Here are the surface energy and mean nearest-neighbour distance of 13 films with (110) faces, as obtained from LDA calculations with VASP.

| crystal | crystal structure | film | surface energy (J/m²) | mean nearest-neighbour distance (Å) |
|---|---|---|---|---|
| Si2N2O(110) | Cmc2_1 | 14.0 Å | 2.1 | 1.6523 |
| CoCuAg(110) | I4mm | 7.4 Å | 1.7 | 2.4087 |
| Cu(110) | fcc | 7.5 Å | 2.1 | 2.4272 |
| CaTe(110) | rock salt | 6.7 Å | 0.8 | 3.0595 |
| RuGe(110) | CsCl type | 8.5 Å | 1.7 | 2.5399 |
| Sc2Si2O7(110) | C2/m | 5.0 Å | 1.3 | 1.6975 |
| MgAg(110) | CsCl type | 6.9 Å | 1.0 | 2.7590 |
| Cd2SeS(110) | P4/mmm | 8.2 Å | 0.4 | 2.6745 |
| AlP(110) | zinc blende | 7.7 Å | 1.1 | 2.3222 |
| InSb(110) | zinc blende | 6.8 Å | 0.5 | 2.7985 |
| Co2NiSi6(110) | Immm | 9.2 Å | 1.7 | 2.2766 |
| Na2S(110) | antifluorite | 6.8 Å | 0.5 | 2.7043 |
| MgO(110) | zinc blende | 8.0 Å | 1.6 | 1.9088 |

The 3 crystals that contain silicon have a mean surface energy of 1.7 J/m², against 1.1 J/m² for the rest. There is a tendency for the mean nearest-neighbour distance to be smaller where the surface energy is higher. Cu(110) has a higher surface energy than Sc2Si2O7(110) (2.1 J/m² vs. 1.3 J/m²), yet the mean nearest-neighbour distance of Cu(110) is larger: 2.4272 Å vs. 1.6975 Å.